I run rev-vdW-DF2 calculations in VASP for 13 point defects in crystals that contain sulfur, and the table shows the resulting distance to the site's neighbours and maximum gap near the Fermi level.

| crystal | crystal structure | defect | mean distance to neighbours (Å) | max. gap near the Fermi level (eV) |
|---|---|---|---|---|
| Ge2SeS | Pmn2_1 | Al-doped, cell of 32 atoms | 2.30 | 0.648 |
| Ge4S3O | Pm | 25% In | 2.59 | 0.435 |
| MoS2 | P6_3/mmc | 6.25% Cl | 2.52 | 0.558 |
| WMoSe2S2 | P3m1 | Ta-doped, cell of 24 atoms | 2.51 | 0.508 |
| Hf2Se3S | Pm | Te-doped, cell of 24 atoms | 2.88 | 0.281 |
| WSeS | P-6m2 | Bi-doped, cell of 24 atoms | 2.66 | 0.487 |
| BiSBr | Pnma | Cl-doped, cell of 24 atoms | 2.92 | 1.844 |
| PtSnS4 | P3m1 | Se-doped, cell of 24 atoms | 2.51 | 0.596 |
| CrWSe2S2 | P3m1 | N-doped, cell of 24 atoms | 1.88 | 0.208 |
| BiSI | Pnma | Hf-doped, cell of 24 atoms | 2.44 | 1.652 |
| SnSeS | P6_3mc | 12.5% Cl | 2.79 | 0.371 |
| GeS | Pnma | 6.25% In | 2.67 | 0.725 |
| Ga4Se3S | P3m1 | 6.25% Si | 2.40 | 0.609 |

The distance to the site's neighbours ranges from 1.88 Å for N-doped CrWSe2S2 up to 2.92 Å for Cl-doped BiSBr. I see no clear relation between the maximum gap near the Fermi level and the distance to the site's neighbours in this table. The mean distance to the site's neighbours is 2.35 Å among the crystals that contain tungsten (there are 3) and 2.60 Å among the others.